### Table of band gaps for crystals of two elements

The following table holds results for 8 crystals of two elements, namely their band gaps. These were computed with LDA in SIESTA. The crystal structures used here were relaxed beforehand with HSE06+D3. No calculation is involved in the mean atomic mass, which is obtained from the formula.

```
crystal  structure  band gap (eV)  mean atomic mass (u)
BiSe2         C2/m            0.7                 122.3
InSe         P-6m2            0.3                  96.9
Sb2Se3        Pnma            0.9                  96.1
Te2C          Pbcn            1.1                  89.1
As2Se3        Pnma            0.7                  77.4
GaSe         P-6m2            0.9                  74.3
SnS2        P2_1/c            1.9                  60.9
GeS2        P2_1/c            2.3                  45.6
```

Across most of the table, the crystals with a larger band gap are the ones with a lower mean atomic mass. One exception is Sb2Se3 compared with As2Se3: its band gap is larger, 0.9 eV against 0.7 eV, but its mean atomic mass of 96.1 u is higher than the 77.4 u of As2Se3. The 5 crystals that contain selenium have a mean band gap of 0.7 eV, against 1.8 eV for the rest. The band gap ranges from 0.3 eV for InSe to 2.3 eV for GeS2.